We calculated the lattice parameter b and lattice parameter a of 8 crystals of space group Pnma that contain silicon. The method was LDA. The program was SIESTA. The results are collected in the table below.

```
crystal	b (Å)	a (Å)
TiPtSi	3.7541	6.2663
TiPdSi	3.7195	6.2354
TiCoSi	3.6527	6.0113
PtSi	3.5812	5.5722
PdSi	3.4267	5.5140
NiSi	3.3456	5.0432
IrSi	3.1991	5.5249
CoSi	2.8477	5.2707
```

Let us start with the lattice parameter b. TiPtSi has the largest lattice parameter b in the table, at 3.7541 Å. CoSi has the smallest, at 2.8477 Å. A pattern appears when we sort by lattice parameter b. As the lattice parameter b becomes larger, the lattice parameter a mostly becomes larger. Some crystals may break the pattern. Here is one exception. The lattice parameter b of PdSi is 3.4267 Å, and that of IrSi is 3.1991 Å. So PdSi has the larger lattice parameter b. But the lattice parameter a of PdSi is smaller: 5.5140 Å, compared with 5.5249 Å for IrSi.